The following table gives calculated band gap and effective electron mass for 6 crystals of space group Cm. The calculations used r2SCAN and were carried out in VASP. Before these calculations, all structures had been relaxed with PBEsol. The mean atomic mass is listed for reference only. It is taken from the formula and was not calculated.

| crystal | band gap (eV) | mean atomic mass (u) | electron mass (mₑ) |
|---|---|---|---|
| Al2GaSb2P | 1.03 | 66.4 | 0.2 |
| LuY3Si6N8O6 | 3.25 | 34.1 | 0.6 |
| Sc3Al2GaN6 | 2.98 | 28.5 | 1.1 |
| Sc2Al3BN6 | 3.34 | 22.1 | 1.4 |
| AlGa2In2As3P2 | 1.13 | 68.3 | 0.1 |
| Al3Ga2Sb2As3 | 1.18 | 68.9 | 0.3 |

In most rows, a larger band gap is paired with a larger effective electron mass. Treat this as a tendency, not a rule. LuY3Si6N8O6 and Sc3Al2GaN6 go against this tendency. The band gap of LuY3Si6N8O6 (3.25 eV) is larger than that of Sc3Al2GaN6 (2.98 eV), yet its effective electron mass (0.6 mₑ) is smaller than the effective electron mass of Sc3Al2GaN6 (1.1 mₑ). Group the rows into the 3 crystals that contain nitrogen and the rest. The first group has a mean band gap of 3.19 eV, the second a mean of 1.11 eV.